# Computed surface energy and band gap across films with (100) faces that contain tellurium

The table lists surface energy and band gap for 13 films with (100) faces that contain tellurium. All values were obtained from HSE06 calculations in the unnamed plane-wave code.

```
crystal,crystal structure,film,surface energy (J/m²),band gap (eV)
MgZn2Hg2Te5(100),I-4m2,4.5 Å,0.17,2.2
MgAg2GeTe4(100),I-42m,12.7 Å,0.39,1.0
TeO2(100),P4_12_12,9.7 Å,0.38,4.1
LaBiTeO2(100),I4mm,8.1 Å,0.69,2.1
Zn4BeTe2Se3(100),Imm2,6.1 Å,0.34,2.2
Sr5TeSe4(100),I4/m,14.9 Å,0.50,2.9
Sn2Te5(100),C2/m,5.8 Å,0.06,1.6
In2CuAgTe2Se2(100),C2,12.2 Å,0.53,1.3
Ag2GeTeS2(100),Imm2,4.1 Å,0.19,2.4
GeSn4Te5(100),I4,19.7 Å,0.19,0.9
Zn4CdTe4Se(100),Imm2,6.4 Å,0.30,2.6
ZnCd4Te4Se(100),I-4m2,6.7 Å,0.27,2.1
Al2CuAgTe4(100),I-42m,9.1 Å,0.74,1.4
```

Across these crystals, band gap does not follow surface energy in any evident way. Among all entries, Al2CuAgTe4(100) has the highest surface energy at 0.74 J/m², while Sn2Te5(100) has the lowest at 0.06 J/m².